The table below lists the shear modulus, transverse speed of sound, volume per atom and maximum zone-centre phonon frequency without LO shift of 10 crystals of space group Cm, calculated with PBE in VASP.

<table>
<tr><th>crystal</th><th>shear modulus (GPa)</th><th>transverse speed of sound (km/s)</th><th>volume per atom (Å³)</th><th>max. phonon at Γ, no LO shift (cm⁻¹)</th></tr>
<tr><td>Sc2AlGaN4</td><td>123</td><td>5.043</td><td>10.4</td><td>669.54</td></tr>
<tr><td>VMoH</td><td>85</td><td>3.318</td><td>10.6</td><td>1487.19</td></tr>
<tr><td>Sc2AlInN4</td><td>123</td><td>4.781</td><td>11.2</td><td>633.37</td></tr>
<tr><td>YAlGaN3</td><td>67</td><td>3.723</td><td>13.1</td><td>695.52</td></tr>
<tr><td>Al8AsP7</td><td>46</td><td>4.311</td><td>21.2</td><td>425.09</td></tr>
<tr><td>Ga5InP6</td><td>46</td><td>3.351</td><td>21.7</td><td>365.45</td></tr>
<tr><td>Cd3HgSe2S2</td><td>15</td><td>1.653</td><td>28.2</td><td>257.43</td></tr>
<tr><td>GaIn5As6</td><td>27</td><td>2.242</td><td>28.6</td><td>223.48</td></tr>
<tr><td>In3SbAsP</td><td>25</td><td>2.180</td><td>30.7</td><td>288.13</td></tr>
<tr><td>ZnCdHgTe3</td><td>16</td><td>1.589</td><td>34.0</td><td>161.68</td></tr>
</table>

The highest maximum zone-centre phonon frequency without LO shift in the table belongs to VMoH (1487.19 cm⁻¹), the lowest to ZnCdHgTe3 (161.68 cm⁻¹). A crystal with a higher maximum zone-centre phonon frequency without LO shift usually has a smaller volume per atom, with some exceptions. One counterexample is VMoH, whose maximum zone-centre phonon frequency without LO shift of 1487.19 cm⁻¹ is higher than that of Sc2AlGaN4 (669.54 cm⁻¹). Its volume per atom of 10.6 Å³ is nevertheless larger than the 10.4 Å³ found for Sc2AlGaN4.